This entry records band gap and effective hole mass for 16 crystals that contain yttrium. None of the values are measured: each comes from a PBE calculation in GPAW.

```
crystal        structure  band gap (eV)  hole mass (mₑ)
YScAl2N4            P4mm           0.30           0.356
YSc4Al2N7           C2/m           0.45           0.395
Cs2Y2Cd2Te5Se       Amm2           1.52           0.399
YSc2InN4           I-4m2           0.82           0.409
Li6LaYP4            P2/m           0.41           0.425
YAl3P3N               Cm           1.24           0.490
YAl2InO6             R32           2.27           0.748
YScO3               P2/m           3.53           0.911
Na3CaYSe4          P-43m           2.49           1.208
YAl2InN4           P-42m           1.29           1.383
KYTi2O6             Amm2           2.32           1.409
YInGe2O7              C2           2.78           1.507
YNbO4             I4_1md           2.80           2.071
LaYTa2O8              P1           2.95           2.105
YF3                Fm-3m           5.74           2.498
Y2TaNbO8             P-1           2.39           3.942
```

Taken across the table, the crystals with the larger band gap mostly show the larger effective hole mass too. Compare YScO3 and Y2TaNbO8. Although YScO3 has the larger band gap (3.53 eV, with 2.39 eV for Y2TaNbO8), its effective hole mass is smaller, at 0.911 mₑ against 3.942 mₑ. Mean effective hole mass: 0.518 mₑ for the 4 crystals that contain scandium, 1.515 mₑ for all the others. Of the crystals listed, Y2TaNbO8 has the largest effective hole mass, at 3.942 mₑ, whilst YScAl2N4 has the smallest, at 0.356 mₑ.